Computed maximum atomic spin moment, density and volume per atom of selected crystals that contain ruthenium

The table lists the maximum atomic spin moment, density and volume per atom of 6 crystals that contain ruthenium, calculated with SCAN in VASP. The mean atomic mass requires no calculation beyond the formula.

```
crystal           structure  max. spin moment of an atom (μB)  density (g/cm³)  volume per atom (Å³)  mean atomic mass (u)
Sr2TiRuO6              I4/m                             1.414            5.822                 11.98                  42.0
SrRuO3               I4/mcm                             1.390            6.486                 12.12                  47.3
Sr2HfRuO6            P4/mmm                             1.421            7.083                 12.91                  55.1
BaRuO3     cubic perovskite                             1.381            7.362                 12.92                  57.3
AgRu                WC type                             1.201           11.307                 15.34                 104.5
TaRuC2               P4/mmm                             0.692           12.050                 10.54                  76.5
```

Of all entries, Sr2HfRuO6 shows the largest maximum atomic spin moment (1.421 μB) and TaRuC2 the smallest maximum atomic spin moment (0.692 μB). Where the density is higher, the maximum atomic spin moment is usually smaller. One case against the trend: for Sr2HfRuO6 the density is 7.083 g/cm³ and the maximum atomic spin moment is 1.421 μB, for Sr2TiRuO6 the density is 5.822 g/cm³ and the maximum atomic spin moment is 1.414 μB. The higher density here comes with the larger maximum atomic spin moment. Of the listed crystals, 3 contain strontium. Their mean maximum atomic spin moment is 1.408 μB, against 1.091 μB for the remainder.